### Formation energy, maximum zone-centre phonon frequency without LO shift and minimum optical phonon frequency for a set of crystals that contain titanium

Using SevenNet 0.13.0 with SevenNet-0, formation energy, maximum zone-centre phonon frequency without LO shift and minimum optical phonon frequency were computed for 20 crystals that contain titanium, and these values make up the table below.

```
crystal     structure  formation energy (eV/atom)  max. phonon at Γ, no LO shift (cm⁻¹)  min. optical phonon at Γ (cm⁻¹)
Ca2ZrTiO6         R3m                       -3.12                                835.80                           -201.9
Ba2CaTi3O9     P4/mmm                       -3.12                                784.32                           -188.5
TiO2         P4_2/mnm                       -3.06                                743.14                            -84.8
BaHfTi2O6       I-42m                       -2.94                                572.23                           -202.1
SrTi2SnO6      P4/mmm                       -2.71                                671.97                           -188.4
BaCaTiSnO6        I-4                       -2.66                                746.98                            -85.4
ZrTiPb2O6       Fm-3m                       -2.37                                787.10                           -147.5
HfTiGe2O6        I4mm                       -2.29                                893.84                           -177.6
BaNaTiBiO6      F-43m                       -2.09                                682.45                            -82.6
Ti2AlCuO6      P4/mmm                       -1.91                                839.20                           -319.2
TiRuPb2O6        I4/m                       -1.65                                697.98                            -64.5
TiSn2BiO6       Fm-3m                       -1.49                                708.17                           -205.6
Ti3CrN4          C2/m                       -1.43                                545.24                             81.8
Ti2TaNbN4        Pmm2                       -1.41                                601.66                             50.5
Ti2CrN3          Immm                       -1.32                                513.33                             19.4
Hf3TiC3N          R3m                       -1.19                                672.46                             75.4
Hf6TiC7          R-3m                       -0.97                                675.00                             58.5
ZrTi2MoSi8       C222                       -0.58                                343.84                            107.1
TiNi2Sb      P6_3/mmc                       -0.45                                187.64                             40.0
TiFeCoNi         P4mm                       -0.21                                260.53                            168.6
```

Similar minimum optical phonon frequency does not guarantee similar formation energy, as BaHfTi2O6 (-202.1 cm⁻¹, -2.94 eV/atom) and TiSn2BiO6 (-205.6 cm⁻¹, -1.49 eV/atom) show. Minimum optical phonon frequency and formation energy tend to move together here, a higher minimum optical phonon frequency mostly coming with a higher formation energy. Compare TiO2 with TiSn2BiO6. With -84.8 cm⁻¹ against -205.6 cm⁻¹, TiO2 has the higher minimum optical phonon frequency, and still its formation energy is lower: -3.06 eV/atom against -1.49 eV/atom. If only the 12 crystals that contain oxygen are taken, the mean formation energy is -2.45 eV/atom. Without them it is -0.94 eV/atom. In the table, a negative frequency stands for an imaginary one. An imaginary frequency means that the structure is not stable in this form.